**Calculated mean nearest-neighbour distances of crystals that contain carbon**

For 8 crystals that contain carbon I computed the mean nearest-neighbour distances with PBEsol in VASP 6.6.1. The table gives the results. Unlike the other columns, the mean atomic mass follows directly from the formula.

| crystal | mean atomic mass (u) | mean nearest-neighbour distance (Å) |
|---|---|---|
| Ti6AlInC2 (Pmma) | 45.30 | 2.249 |
| TaSiSnC (P3m1) | 84.94 | 2.177 |
| SiPb2C2 (R3m) | 93.30 | 2.211 |
| Si8GeC7 (Pm) | 23.84 | 1.913 |
| SrC2 (I4/mmm) | 37.21 | 1.756 |
| SiGe2As4CO2 (P1) | 51.70 | 1.837 |
| GePb5C4 (Imm2) | 115.67 | 2.341 |
| AlCN2 (P6_3/mmc) | 16.75 | 1.467 |

GePb5C4 has the largest mean nearest-neighbour distance in the table (2.341 Å), and AlCN2 has the smallest mean nearest-neighbour distance (1.467 Å). The mean atomic mass and the mean nearest-neighbour distance tend to go together: a higher mean atomic mass mostly comes with a larger mean nearest-neighbour distance. An exception to this tendency: TaSiSnC has a mean atomic mass of 84.94 u, above the 45.30 u of Ti6AlInC2, but its mean nearest-neighbour distance (2.177 Å) is smaller than that of Ti6AlInC2 (2.249 Å). Whether every crystal here can be made is not something these calculations show. Some of them exist only on paper.